**Gap between filled and empty levels and defect formation energy across iodine vacancies**

We calculated gap between filled and empty levels and defect formation energy for 11 iodine vacancies with PBEsol, using GPAW. The table gives the results.

| crystal | crystal structure | defect | gap between filled and empty levels (eV) | defect formation energy (eV) |
|---|---|---|---|---|
| Cs3I2Br | Cmmm | I vacancy, cell of 23 atoms | 0.00 | 3.78 |
| SrLi4Se2I2 | P4/mmm | I vacancy (8-fold site), cell of 35 atoms | 0.02 | 3.74 |
| BaIF | P4/nmm | I vacancy, cell of 23 atoms | 0.41 | 3.71 |
| Cs3RbI2Br2 | R-3m | I vacancy, cell of 31 atoms | 0.00 | 3.68 |
| RbKIBr | P4/mmm | I vacancy, cell of 31 atoms | 0.16 | 3.66 |
| BaIBr | – | I vacancy, sheet, cell of 35 atoms | 0.85 | 3.62 |
| BaScIO2 | Cmcm | I vacancy, cell of 29 atoms | 0.00 | 3.37 |
| Ca2IN | R-3m | I vacancy, cell of 27 atoms | 0.40 | 3.21 |
| CsTlICl | P4mm | I vacancy, cell of 31 atoms | 0.00 | 2.97 |
| Cu4I3Cl | P-43m | I vacancy, cell of 31 atoms | 0.00 | 2.16 |
| KICl2 | P2_1/c | I vacancy (2-fold site), cell of 31 atoms | 0.25 | 1.64 |

The 3 crystals that contain barium have a mean gap between filled and empty levels of 0.42 eV, the others one of 0.10 eV. The defect formation energy varies without clear regard to the gap between filled and empty levels.

Defect energies are for neutral defects, with atoms exchanged with the pure elements.